Below are minimum direct gap and mean nearest-neighbour distance for 6 sheets that contain hafnium. They come from calculations with r2SCAN+rVV10, carried out in the unnamed code.

\begin{tabular}{lrrr}
\hline
crystal & form & minimum direct gap (eV) & mean nearest-neighbour distance (Å) \\
\hline
Hf3SnSe2S6 & single layer & 0.315 & 2.5675 \\
HfSn3S8 & 3 layers & 1.289 & 2.5634 \\
HfSe2 & 2 layers & 1.768 & 2.6691 \\
HfS2 & 4 layers & 2.234 & 2.5423 \\
HfBrN & 3 layers & 2.516 & 2.3259 \\
Hf4BrN4Cl3 & single layer & 2.556 & 2.2889 \\
\hline
\end{tabular}

- The minimum direct gap is largest for Hf4BrN4Cl3, with 2.556 eV, and smallest for Hf3SnSe2S6, with 0.315 eV.
- Broadly, a larger minimum direct gap comes with a smaller mean nearest-neighbour distance in this table, although the pattern is not strict.
- HfSe2 and Hf3SnSe2S6 go against this tendency. HfSe2 has the larger minimum direct gap (1.768 eV against 0.315 eV), yet its mean nearest-neighbour distance is larger (2.6691 Å against 2.5675 Å).